This table gives surface energy and work function for 13 films that contain phosphorus, all values calculated with PBEsol in GPAW.

```json
[
  {"crystal": "SrMn2P2(11-20)", "crystal structure": "P-3m1", "film": "7.5 Å", "surface energy (J/m²)": 1.222, "work function (eV)": 3.33},
  {"crystal": "HgP2(11-20)", "crystal structure": "P6_3/mmc", "film": "9.9 Å", "surface energy (J/m²)": 0.727, "work function (eV)": 4.97},
  {"crystal": "CaNi2P2(100)", "crystal structure": "I4/mmm", "film": "5.8 Å", "surface energy (J/m²)": 1.377, "work function (eV)": 3.94},
  {"crystal": "WSbP(010)", "crystal structure": "Cmc2_1", "film": "18.1 Å", "surface energy (J/m²)": 1.260, "work function (eV)": 4.74},
  {"crystal": "Hf4P4C(100)", "crystal structure": "I4/mmm", "film": "6.8 Å", "surface energy (J/m²)": 0.999, "work function (eV)": 4.24},
  {"crystal": "LuCoCuP2(100)", "crystal structure": "I-4m2", "film": "3.8 Å", "surface energy (J/m²)": 1.435, "work function (eV)": 4.56},
  {"crystal": "WP(11-20)", "crystal structure": "WC type", "film": "4.8 Å", "surface energy (J/m²)": 2.452, "work function (eV)": 4.55},
  {"crystal": "AlIn4SbP4(100)", "crystal structure": "I-4", "film": "4.7 Å", "surface energy (J/m²)": 0.950, "work function (eV)": 4.25},
  {"crystal": "Co2PBr(11-20)", "crystal structure": "P-6m2", "film": "8.0 Å", "surface energy (J/m²)": 0.787, "work function (eV)": 5.25},
  {"crystal": "YP(001)", "crystal structure": "rock salt", "film": "8.4 Å", "surface energy (J/m²)": 0.857, "work function (eV)": 3.84},
  {"crystal": "CdSiP2(11-20)", "crystal structure": "R3m", "film": "5.9 Å", "surface energy (J/m²)": 0.487, "work function (eV)": 5.27},
  {"crystal": "CaGeBP(100)", "crystal structure": "P4/nmm", "film": "8.0 Å", "surface energy (J/m²)": 0.730, "work function (eV)": 3.73},
  {"crystal": "FeCo2WP2(100)", "crystal structure": "Pmn2_1", "film": "5.4 Å", "surface energy (J/m²)": 2.568, "work function (eV)": 4.87}
]
```

CdSiP2(11-20) has the largest work function in the table, at 5.27 eV, and SrMn2P2(11-20) the smallest, at 3.33 eV. Work function and surface energy are not clearly related in these crystals. Crystals that contain cobalt, 3 in number, average a work function of 4.89 eV, the others 4.29 eV. The work function of LuCoCuP2(100) (4.56 eV) is close to that of WP(11-20) (4.55 eV), while the surface energy is 1.435 J/m² and 2.452 J/m² respectively.